**Crystals that contain tantalum: computed densities of states near the Fermi level**

PBE calculations with VASP were performed for 12 crystals that contain tantalum, and the resulting densities of states near the Fermi level are given in the table. All calculations were carried out on structures previously relaxed with r2SCAN. Unlike the other quantities, the mean atomic mass is fixed by the chemical formula and requires no calculation.

| crystal | structure | mean atomic mass (u) | DOS within 0.2 eV of the Fermi level (states/eV per atom) |
|---|---|---|---|
| TaNb4N5 | Cm | 62.3 | 0.10 |
| TiTaN2 | P3m1 | 64.2 | 0.72 |
| TiTaN2 | Cm | 64.2 | 0.62 |
| TaVN2 | Cm | 65.0 | 0.43 |
| TaNbN2 | Cm | 75.5 | 0.25 |
| TiTaC | R3m | 80.3 | 0.68 |
| Ta4VN5 | P-6m2 | 84.5 | 0.07 |
| Ta4NbN5 | P-6m2 | 88.7 | 0.04 |
| TaC | rock salt | 96.5 | 0.32 |
| Ta4WN5 | P-6m2 | 97.8 | 0.24 |
| TaWN2 | Cm | 98.2 | 0.51 |
| Ta2CuRu | P4mm | 131.6 | 0.48 |

The densities of states near the Fermi level range from 0.04 states/eV per atom for Ta4NbN5 to 0.72 states/eV per atom for TiTaN2 (P3m1). For the crystals considered here, density of states near the Fermi level and mean atomic mass vary largely independently of each other. A mean density of states near the Fermi level of 0.67 states/eV per atom is found for the 3 crystals that contain titanium, and of 0.27 states/eV per atom for the others.